# Table of shear modulus, density, bulk modulus and volume per atom for crystals that contain germanium

The table lists shear modulus, density, bulk modulus and volume per atom for 20 crystals that contain germanium, calculated with rigid-ion Morse in LAMMPS.

| crystal | structure | shear modulus (GPa) | density (g/cm³) | bulk modulus (GPa) | volume per atom (Å³) |
|---|---|---|---|---|---|
| Ti2GeO6 | C2 | 18.74 | 2.641 | 54.7 | 18.47 |
| Si3GeO8 | C2 | 31.94 | 2.721 | 8.9 | 14.49 |
| Li4GeO4 | P-1 | 33.05 | 2.954 | 69.3 | 10.27 |
| Ba6SiGeO10 | I-42m | 35.46 | 5.777 | 61.3 | 17.32 |
| Zn2GeO4 | I-42d | 39.83 | 5.265 | 129.5 | 12.05 |
| Zn4Si2GeSnO12 | R3 | 57.95 | 5.906 | 146.2 | 9.85 |
| Sc2SiGeO7 | C2/m | 69.49 | 3.763 | 165.0 | 12.14 |
| ZrGeO4 | I4_1/amd | 73.31 | 5.338 | 233.5 | 11.81 |
| MgZnGe4O10 | Amm2 | 88.40 | 5.240 | 186.2 | 10.70 |
| BaGeO3 | cubic perovskite | 95.61 | 7.134 | 189.2 | 12.01 |
| Zr3GeO8 | Immm | 115.90 | 5.484 | 260.5 | 11.97 |
| Zr2GeO6 | P-3m1 | 116.12 | 6.239 | 289.9 | 10.38 |
| CaGeO3 | cubic perovskite | 124.57 | 5.075 | 215.2 | 10.52 |
| SiGeSn6O16 | Immm | 125.32 | 6.640 | 231.2 | 11.14 |
| GeSn3O8 | C2/m | 125.95 | 6.831 | 228.6 | 11.28 |
| SiGe3Sn4O16 | Immm | 132.18 | 6.438 | 250.4 | 10.50 |
| ZrTiGe2O8 | Immm | 134.99 | 5.415 | 262.9 | 10.54 |
| TiSiGe2O8 | Pmmn | 148.64 | 5.144 | 271.7 | 9.39 |
| SiGeO4 | Pmmm | 153.46 | 5.132 | 292.6 | 8.88 |
| SiGe3O8 | C2/m | 158.42 | 5.663 | 286.8 | 9.14 |

- Broadly, a crystal with a higher shear modulus has a smaller volume per atom.
- Compared with Li4GeO4, Zr3GeO8 has a higher shear modulus (115.90 GPa, 33.05 GPa) and still a larger volume per atom (11.97 Å³, 10.27 Å³).
- The volume per atom spans from 8.88 Å³ for SiGeO4 to 18.47 Å³ for Ti2GeO6.